A table of volume per atom and density for crystals of space group R3m

What this table holds is the volume per atom and density of 15 crystals of space group R3m. None of it is measured: every value comes from PBEsol calculations run in the unnamed plane-wave code.

```
crystal     volume per atom (Å³)  density (g/cm³)
Hf2CN                     14.918            10.66
Ga2AsP                    21.346             4.77
SiSn9                     33.293             5.47
TiWGe                     15.681            10.74
SiPb9                     38.831             8.09
B5As2P2N                  11.254             4.13
Al3In2Sb5                 31.247             4.89
ZrMoSiC                   14.198             6.64
SrNb3O6                   11.755             6.53
Sn4Te3S5                  26.726             5.27
CoNi2Pd2                  12.298            10.51
ThGd2Fe9                  14.538             9.99
Si3GeSn2C4                14.373             5.11
ScAgS2                    20.033             4.50
ScInSe2                   24.257             5.44
```

In this table the density and the volume per atom don't show any clear relation to each other. Density comes straight from two numbers: the mean atomic mass divided by the volume per atom. Taking the mass in u and the volume in Å³, we multiply by 1.6605 to get g/cm³. If you run down the column, SiPb9 has the largest volume per atom at 38.831 Å³, and B5As2P2N has the smallest at 11.254 Å³.